**Calculated ionisation energy, electron affinity, surface energy and minimum direct gap of films with (11-20) faces**

In the following table, 7 films with (11-20) faces are compared by their ionisation energy, electron affinity, surface energy and minimum direct gap, each value calculated with r2SCAN in VASP 6.6.1.

| crystal | crystal structure | film | ionisation energy (eV) | electron affinity (eV) | surface energy (J/m²) | minimum direct gap (eV) |
|---|---|---|---|---|---|---|
| ZnCd4Te5(11-20) | R3m | 9.1 Å | 5.55 | 3.65 | 0.25 | 1.905 |
| Pb5Se2S3(11-20) | R-3m | 8.5 Å | 4.75 | 3.24 | 0.29 | 1.564 |
| MgCd2Te2Se(11-20) | P3m1 | 6.7 Å | 5.72 | 3.47 | 0.33 | 2.246 |
| GeSnTeSe(11-20) | R3m | 4.2 Å | 4.94 | 3.84 | 0.19 | 1.518 |
| GaIn4P5(11-20) | R3m | 4.1 Å | 5.68 | 3.55 | 0.58 | 2.334 |
| ZnAlAsSe(11-20) | R3m | 8.0 Å | 5.86 | 3.61 | 0.63 | 2.477 |
| GaAlN2(11-20) | R3m | 4.7 Å | 5.50 | 3.76 | 2.37 | 1.789 |

A tendency can be seen for the ionisation energy to be higher in crystals whose minimum direct gap is larger. Compared with GeSnTeSe(11-20), Pb5Se2S3(11-20) has the larger minimum direct gap (1.564 eV against 1.518 eV). Even so, its ionisation energy is lower: 4.75 eV against 4.94 eV. With 2.477 eV, ZnAlAsSe(11-20) shows the largest minimum direct gap of the set, whereas GeSnTeSe(11-20), at 1.518 eV, shows the smallest minimum direct gap.